Listed are 9 point defects in crystals that contain oxygen together with their outward shift of the neighbours and defect formation energy. The numbers come from calculations with MACE-MPA-0, run in MACE 0.3.16.

| crystal | crystal structure | defect | mean outward shift of neighbours (Å) | defect formation energy (eV) |
|---|---|---|---|---|
| HfSiO4 | Cmmm | Si vacancy, cell of 23 atoms | 0.31 | 11.922 |
| SrTaNO2 | C2/m | Ta vacancy (site 2 of 3), cell of 39 atoms | 0.12 | 9.906 |
| MgSiO3 | Pnma | O vacancy (3-fold site), cell of 39 atoms | 0.08 | 6.631 |
| MgZnO2 | P3m1 | Mg vacancy, cell of 35 atoms | 0.26 | 6.543 |
| MgAl4CuO8 | F-43m | O vacancy (next to 3 Al and 1 Mg), cell of 27 atoms | 0.23 | 6.115 |
| Ba2TaBiO6 | R-3 | Bi vacancy, cell of 39 atoms | 0.08 | 3.799 |
| SiGeO4 | I-4 | Ge-on-Si antisite, cell of 30 atoms | 0.13 | 3.507 |
| ZrO2 | P2_1/c | O vacancy (3-fold site), cell of 23 atoms | 0.06 | 0.594 |
| Na2CuAgO4 | Amm2 | Cu-on-Ag antisite, +0.5% biaxial strain in the (100) plane, cell of 32 atoms | -0.16 | -1.420 |

The defect formation energy mostly follows the outward shift of the neighbours. Crystals whose outward shift of the neighbours is larger generally show a higher defect formation energy. The trend does not hold for the Ge-on-Si antisite in SiGeO4 compared with the O vacancy in MgSiO3. Although the Ge-on-Si antisite in SiGeO4 has the larger outward shift of the neighbours, 0.13 Å against 0.08 Å, its defect formation energy of 3.507 eV is lower than the 6.631 eV of the O vacancy in MgSiO3. Of all entries, the Si vacancy in HfSiO4 has the largest outward shift of the neighbours (0.31 Å) and the Cu-on-Ag antisite in Na2CuAgO4 has the smallest outward shift of the neighbours (-0.16 Å).

The defects are neutral, and their energies are for atoms exchanged with the pure elements.